Table of elastic constant C33, linear thermal expansion coefficient at 300 K and elastic constant C13 for crystals of space group R-3m that contain selenium

The table below gives the elastic constant C33, linear thermal expansion coefficient at 300 K and elastic constant C13 of 8 crystals of space group R-3m that contain selenium, as calculated with PBEsol in Quantum ESPRESSO.

```
crystal  C33 (GPa)  linear thermal expansion at 300 K (×10⁻⁶/K)  C13 (GPa)
RbLaSe2       52.6                                           16         21
NaYSe2        58.3                                           18         23
NaInSe2       61.1                                           20         22
KYSe2         63.4                                           17         22
LiInSe2       66.0                                           24         21
LiYSe2        68.9                                           21         23
YTlSe2        78.5                                           17         31
RbScSe2       83.7                                           16         25
```

No clear relation between the elastic constant C13 and the linear thermal expansion coefficient at 300 K can be discerned in this table. A steady decline in the linear thermal expansion coefficient at 300 K is seen as one element moves down its group: LiYSe2 21 ×10⁻⁶/K, NaYSe2 18 ×10⁻⁶/K, KYSe2 17 ×10⁻⁶/K.